# Computed substitution energy, maximum atomic spin moment and maximum gap near the Fermi level of nitrogen-doped crystals

For 8 nitrogen-doped crystals the substitution energy, maximum atomic spin moment and maximum gap near the Fermi level were computed with PBEsol, using GPAW, and the results are listed below.

```
crystal,crystal structure,defect,substitution energy (eV),max. spin moment of an atom (μB),max. gap near the Fermi level (eV)
TiSiC2,P3m1,"N-doped, cell of 48 atoms",-1.457,0.087,0.4
ZnO,P4_2/mnm,"N-doped, cell of 32 atoms",4.453,0.141,0.6
VPbO3,P4mm,"N-doped, cell of 30 atoms",2.522,0.824,0.6
TiSiO4,Cmmm,"N-doped, cell of 24 atoms",4.851,0.207,0.7
ScIn2Cu3O6,C2/m,"N-doped, cell of 36 atoms",4.020,0.168,1.2
CdH2O2,–,"N-doped, sheet, cell of 35 atoms",4.491,0.207,1.6
ScAlCu2O4,P-3m1,"N-doped, cell of 32 atoms",4.649,0.172,1.8
MgZnO2,C2/m,"N-doped, cell of 32 atoms",4.984,0.148,1.9
```

In most cases, a crystal whose maximum gap near the Fermi level is larger also has a substitution energy that is higher. An example that does not fit is N-doped CdH2O2 against N-doped TiSiO4: 1.6 eV against 0.7 eV in maximum gap near the Fermi level, but 4.491 eV against 4.851 eV in substitution energy, so the substitution energy of N-doped CdH2O2 is lower. At the top end of the maximum gap near the Fermi level column sits N-doped MgZnO2 with 1.9 eV. At the bottom end sits N-doped TiSiC2 with 0.4 eV.

The defect energies are for neutral defects, with atoms exchanged with the pure elements.